We calculated the mean nearest-neighbour distance, formation energy and density of 15 crystals of space group Pmm2. The method was PBE, and the program was VASP 6.6.1. The mean atomic mass is not a calculated result. It follows directly from the chemical formula.

```json
[
  {"crystal": "Ti4Al2BiSb", "mean nearest-neighbour distance (Å)": 2.85, "mean atomic mass (u)": 72.0, "formation energy (eV/atom)": -0.18, "density (g/cm³)": 6.49},
  {"crystal": "Ca2SnPbO6", "mean nearest-neighbour distance (Å)": 2.11, "mean atomic mass (u)": 50.2, "formation energy (eV/atom)": -1.86, "density (g/cm³)": 5.30},
  {"crystal": "ZrCo3Si4", "mean nearest-neighbour distance (Å)": 2.38, "mean atomic mass (u)": 47.5, "formation energy (eV/atom)": -0.38, "density (g/cm³)": 6.08},
  {"crystal": "ZrSnH2", "mean nearest-neighbour distance (Å)": 2.02, "mean atomic mass (u)": 53.0, "formation energy (eV/atom)": 0.02, "density (g/cm³)": 5.76},
  {"crystal": "Mg3Al2Pd3", "mean nearest-neighbour distance (Å)": 2.74, "mean atomic mass (u)": 55.8, "formation energy (eV/atom)": -0.48, "density (g/cm³)": 5.62},
  {"crystal": "In2Cd3Pt3", "mean nearest-neighbour distance (Å)": 2.86, "mean atomic mass (u)": 144.0, "formation energy (eV/atom)": -0.17, "density (g/cm³)": 12.63},
  {"crystal": "CuAg2Sb", "mean nearest-neighbour distance (Å)": 2.85, "mean atomic mass (u)": 100.3, "formation energy (eV/atom)": 0.09, "density (g/cm³)": 9.01},
  {"crystal": "Ba2HfTiSe6", "mean nearest-neighbour distance (Å)": 2.73, "mean atomic mass (u)": 97.5, "formation energy (eV/atom)": -1.49, "density (g/cm³)": 5.83},
  {"crystal": "Zr2Ti3W3Si8", "mean nearest-neighbour distance (Å)": 2.62, "mean atomic mass (u)": 68.9, "formation energy (eV/atom)": -0.32, "density (g/cm³)": 7.24},
  {"crystal": "MnFeCo2Ni4", "mean nearest-neighbour distance (Å)": 2.49, "mean atomic mass (u)": 57.9, "formation energy (eV/atom)": -0.05, "density (g/cm³)": 8.55},
  {"crystal": "Al5GaAs6", "mean nearest-neighbour distance (Å)": 2.48, "mean atomic mass (u)": 54.5, "formation energy (eV/atom)": -0.46, "density (g/cm³)": 3.84},
  {"crystal": "Pd2PtRuSi8", "mean nearest-neighbour distance (Å)": 2.46, "mean atomic mass (u)": 61.1, "formation energy (eV/atom)": -0.32, "density (g/cm³)": 6.37},
  {"crystal": "In3Au2Pd2Sn", "mean nearest-neighbour distance (Å)": 2.81, "mean atomic mass (u)": 133.7, "formation energy (eV/atom)": -0.32, "density (g/cm³)": 10.81},
  {"crystal": "YTlSeO", "mean nearest-neighbour distance (Å)": 2.50, "mean atomic mass (u)": 97.1, "formation energy (eV/atom)": -1.67, "density (g/cm³)": 5.44},
  {"crystal": "Si3SnPbC3", "mean nearest-neighbour distance (Å)": 2.10, "mean atomic mass (u)": 55.8, "formation energy (eV/atom)": 0.34, "density (g/cm³)": 6.06}
]
```

The mean nearest-neighbour distance of In2Cd3Pt3 is the largest in this set, at 2.86 Å. At the other end, ZrSnH2 has a mean nearest-neighbour distance of 2.02 Å. Crystals with a larger mean nearest-neighbour distance tend to have a higher mean atomic mass. The trend is not strict. The trend does not hold for Mg3Al2Pd3 and YTlSeO. Mg3Al2Pd3 has a larger mean nearest-neighbour distance than YTlSeO (2.74 Å and 2.50 Å). Its mean atomic mass of 55.8 u is still lower than the 97.1 u of YTlSeO. The tendency also fails for Ti4Al2BiSb compared with Ba2HfTiSe6. The mean nearest-neighbour distance is 2.85 Å for Ti4Al2BiSb and 2.73 Å for Ba2HfTiSe6, so Ti4Al2BiSb has the larger mean nearest-neighbour distance. The mean atomic mass is 72.0 u for Ti4Al2BiSb and 97.5 u for Ba2HfTiSe6, so that of Ti4Al2BiSb is lower. The mean nearest-neighbour distance of Al5GaAs6 (2.48 Å) is close to that of YTlSeO (2.50 Å). The mean atomic mass, however, is 54.5 u for Al5GaAs6 and 97.1 u for YTlSeO.